Calculated volume per atom, minimum direct gap and density for 12 crystals of space group P-1 are given in the table. The calculations used r2SCAN as implemented in the unnamed plane-wave code. Unlike the other columns, the mean atomic mass is taken from the formula rather than from any calculation.

| crystal | mean atomic mass (u) | volume per atom (Å³) | minimum direct gap (eV) | density (g/cm³) |
|---|---|---|---|---|
| CsKTl2O2 | 102.1 | 26.59 | 1.8 | 6.4 |
| Si4GeC | 32.8 | 16.79 | 0.8 | 3.2 |
| RuP4 | 45.0 | 15.61 | 1.6 | 4.8 |
| CuPbAsO4 | 58.5 | 15.33 | 2.3 | 6.3 |
| RuP3 | 48.5 | 15.30 | 1.3 | 5.3 |
| RbKAs2F12 | 31.4 | 14.45 | 6.6 | 3.6 |
| NbAsO4 | 38.6 | 13.80 | 2.6 | 4.7 |
| NbBiO4 | 61.0 | 13.75 | 3.1 | 7.4 |
| LiGaMo2O8 | 33.0 | 13.02 | 4.0 | 4.2 |
| NbAlO4 | 30.6 | 12.08 | 3.4 | 4.2 |
| TaVO5 | 44.6 | 11.08 | 2.2 | 6.7 |
| Al2SiO5 | 20.3 | 9.17 | 6.7 | 3.7 |

On the whole, the volume per atom runs against the minimum direct gap: where the minimum direct gap is larger, the volume per atom is usually smaller. One departure from the trend: RbKAs2F12 has a larger minimum direct gap than TaVO5 (6.6 eV versus 2.2 eV), while its volume per atom is larger (14.45 Å³ versus 11.08 Å³).